### Computed values for crystals of space group Amm2: densities of states near the Fermi level

For 8 crystals of space group Amm2 I ran revTPSS calculations in VASP. The table shows the resulting densities of states near the Fermi level. The structures were relaxed beforehand with r2SCAN, not with the method used for these values. I didn't compute the mean atomic mass. It is simply worked out from the formula.

```
crystal      DOS within 0.2 eV of the Fermi level (states/eV per atom)  mean atomic mass (u)
TiNbAl4                                                          0.412                    41
TiCu                                                             1.016                    56
Pd2Pt3RuSi3                                                      0.448                   109
Ni3Pd2RuSi3                                                      0.465                    64
Ni2Pd3PtSi3                                                      0.239                    80
TaCr2WP4                                                         0.412                    74
WMoO5                                                            0.302                    51
TaWMoAs3                                                         0.511                   114
```

The density of states near the Fermi level ranges from 0.239 states/eV per atom for Ni2Pd3PtSi3 up to 1.016 states/eV per atom for TiCu. I can't see any clear relation between the mean atomic mass and the density of states near the Fermi level in this table.